Calculated minimum direct gap and effective electron mass of crystals that contain zinc

Data: minimum direct gap and effective electron mass of 13 crystals that contain zinc, each value calculated in FLEUR MaX-R8.1 with WC. The geometries come from an earlier relaxation with PBEsol. It should be kept in mind that these calculations do not decide whether all of the crystals can be made, and that some exist only on paper.

| crystal | minimum direct gap (eV) | electron mass (mₑ) |
|---|---|---|
| Cs4ZnCl6 (Im-3m) | 4.20 | 0.5 |
| ZnBeS2 (P-4m2) | 3.06 | 0.4 |
| HfZnO3 (R32) | 3.53 | 0.4 |
| Mg3ZnO4 (Pm-3m) | 3.37 | 0.3 |
| MgZnO2 (R3m) | 1.62 | 0.2 |
| MgZn2O3 (P3m1) | 1.20 | 0.2 |
| CaZn2As2 (P-3m1) | 0.42 | 0.2 |
| MgZn2SeS2 (P3m1) | 1.70 | 0.2 |
| CaZnSe2 (P3m1) | 1.34 | 0.1 |
| ZnO (zinc blende) | 0.61 | 0.1 |
| ZnSe (zinc blende) | 1.21 | 0.1 |
| ZnCdTeSe (Pmm2) | 0.49 | 0.1 |
| ZnCd2Te2Se (I-4m2) | 0.52 | 0.1 |

- The effective electron mass and the minimum direct gap tend to rise together.
- CaZn2As2 and CaZnSe2 run against this tendency. CaZn2As2 has the larger effective electron mass, 0.2 mₑ against 0.1 mₑ, but its minimum direct gap, 0.42 eV, is smaller than the 1.34 eV of CaZnSe2.
- Averaged over the 5 crystals that contain selenium, the minimum direct gap is 1.05 eV. Averaged over the others, it is 2.25 eV.
- Highest value of minimum direct gap: Cs4ZnCl6, 4.20 eV. Lowest value: CaZn2As2, 0.42 eV.